Comparing transverse speed of sound, density, bulk modulus and shear modulus across crystals that contain tellurium

In this section we compare 6 crystals that contain tellurium. With PBEsol in SIESTA 5.4.2, we calculate their transverse speed of sound, density, bulk modulus and shear modulus, which the table lists.

| crystal | structure | transverse speed of sound (km/s) | density (g/cm³) | bulk modulus (GPa) | shear modulus (GPa) |
|---|---|---|---|---|---|
| SnTe | R3m | 2.17 | 6.5 | 48.9 | 30.59 |
| NaSbTeSe | P2/m | 2.01 | 5.1 | 35.4 | 20.50 |
| NbCu3Te3Se | R3m | 1.89 | 6.2 | 34.6 | 22.09 |
| AgInTe2 | I-42d | 1.50 | 6.0 | 48.3 | 13.41 |
| MgHgTeSe | R3m | 1.48 | 5.8 | 43.2 | 12.64 |
| Hg4TeS3 | P3m1 | 1.25 | 7.7 | 56.2 | 11.91 |

Of all the crystals here, Hg4TeS3 shows the highest density, at 7.7 g/cm³, while NaSbTeSe shows the lowest density, at 5.1 g/cm³. Crystals with a higher density tend to have a higher bulk modulus as well.

NbCu3Te3Se does not follow this trend. Its density is higher than that of MgHgTeSe (6.2 g/cm³ against 5.8 g/cm³), but its bulk modulus is lower (34.6 GPa against 43.2 GPa). The mean density is 5.7 g/cm³ for the 3 crystals that contain selenium, compared with 6.7 g/cm³ for the rest of the table.